Debye temperature and Poisson's ratio of crystals of three elements from calculation

The following table reports calculated Debye temperature and Poisson's ratio for 15 crystals of three elements, obtained with PBEsol in VASP.

```
crystal	structure	elastic Debye temperature (K)	Poisson's ratio
Al2Si2O7	Fd-3m	814.13	0.34
Mo3P2C	R32	607.45	0.27
ScPdSi	P-62m	450.27	0.29
ZrNiGe	P6_3mc	447.44	0.26
Si3Sn2C	P321	417.39	0.25
LiAsSe2	P4/mmm	322.08	0.27
BaCdO2	P4/mmm	311.08	0.31
SrWO4	I4_1/a	305.02	0.31
Ca3SnSe4	Pm-3m	296.53	0.26
Zr2NiPt	Amm2	277.83	0.37
ScAlP2	P-4m2	244.04	0.43
NaAgF2	P4/mmm	241.84	0.39
CdSnAs2	I-42d	225.12	0.31
AlInSe2	C2/c	185.15	0.25
K2HI	P4/mmm	173.24	0.26
```

For the 3 crystals that contain selenium, we obtain a mean Poisson's ratio of 0.26, while the rest average 0.32. Within this set, the Poisson's ratio and the Debye temperature show no clear relation to each other.